Calculated formation energy, lattice parameter a and density of crystals of space group P3m1 that contain bismuth

For 14 crystals of space group P3m1 that contain bismuth, the formation energy, lattice parameter a and density were calculated with PBEsol using SIESTA. The results are collected in the following table.

\begin{tabular}{lrrr}
\hline
crystal & formation energy (eV/atom) & a (Å) & density (g/cm³) \\
\hline
CdSiBi2 & 0.4030 & 4.56 & 6.80 \\
ZnSiBi2 & 0.3873 & 4.47 & 6.83 \\
HgSiBi2 & 0.3788 & 4.59 & 7.83 \\
MgSiBi2 & 0.2951 & 4.55 & 5.74 \\
In2Cu2Bi & 0.1708 & 4.46 & 8.95 \\
InNi3AuBi & 0.0844 & 4.43 & 12.50 \\
In2Ag2Bi & 0.0700 & 4.71 & 8.97 \\
Ga2InBi2P & 0.0460 & 4.37 & 6.46 \\
In2Ni2Bi & 0.0267 & 4.43 & 9.69 \\
InNi3PdBi & 0.0126 & 4.38 & 11.20 \\
AlBiAsP & -0.0110 & 4.05 & 5.12 \\
In2Au2Bi & -0.0446 & 4.67 & 11.37 \\
AgBiSe2 & -0.0511 & 4.77 & 6.34 \\
In2Pd2Bi & -0.3048 & 4.64 & 10.08 \\
\hline
\end{tabular}

Of the crystals in the table, CdSiBi2 has the highest formation energy (0.4030 eV/atom) and In2Pd2Bi the lowest (-0.3048 eV/atom). The table does not suggest any clear connection between the formation energy and the density. Taking the 4 crystals that contain silicon as a group gives a mean formation energy of 0.3660 eV/atom, compared with -0.0001 eV/atom for the rest of the table.